Calculations with PBEsol, run in VASP, supplied the degree of spin polarisation near the Fermi level and mean nearest-neighbour distance of the 14 crystals of three elements collected in the table below. The mean atomic mass does not come from the calculations at all but simply from the composition in the formula.

```
crystal                    mean atomic mass (u)  degree of spin polarisation (%)  mean nearest-neighbour distance (Å)
CuSnF6 (R-3)                               37.0                            100.0                               1.9926
PrGaO3 (cubic perovskite)                  51.7                            100.0                               2.0755
Li4VO4 (I-4)                               15.9                             99.6                               1.8242
DyYN2 (P4/mmm)                             69.9                             96.5                               2.4182
TiVO4 (I-4m2)                              27.1                             89.9                               1.9100
FeCo2Au4 (R-3m)                           137.4                             72.8                               2.6710
FeCo2Sn3 (Cmmm)                            88.3                             59.6                               2.5968
CrNiAs (P-62m)                             61.9                             49.1                               2.3753
VFe2N3 (P-3m1)                             34.1                             47.0                               2.0050
V2MnFe (P4/mmm)                            53.2                             43.3                               2.4509
MnAg2Si (Heusler)                          74.7                             28.1                               2.7156
NbNi4Sn (F-43m)                            74.4                             19.2                               2.5136
GdMgIr4 (F-43m)                           158.4                              7.1                               2.7689
GaCo2Re (Heusler)                          93.4                              3.6                               2.5140
```

The degree of spin polarisation near the Fermi level and the mean nearest-neighbour distance tend to pull in opposite directions: where the degree of spin polarisation near the Fermi level is higher, the mean nearest-neighbour distance is usually smaller. The trend does not always hold. FeCo2Au4 has a higher degree of spin polarisation near the Fermi level than V2MnFe (72.8 % against 43.3 %), yet its mean nearest-neighbour distance is larger: 2.6710 Å compared with 2.4509 Å. A second exception involves PrGaO3 and TiVO4: PrGaO3 has the higher degree of spin polarisation near the Fermi level, 100.0 % against 89.9 %, yet its mean nearest-neighbour distance is larger, at 2.0755 Å compared with 1.9100 Å for TiVO4. The 3 crystals in the table that contain oxygen have a mean degree of spin polarisation near the Fermi level of 96.5 %, compared with 47.8 % for the rest.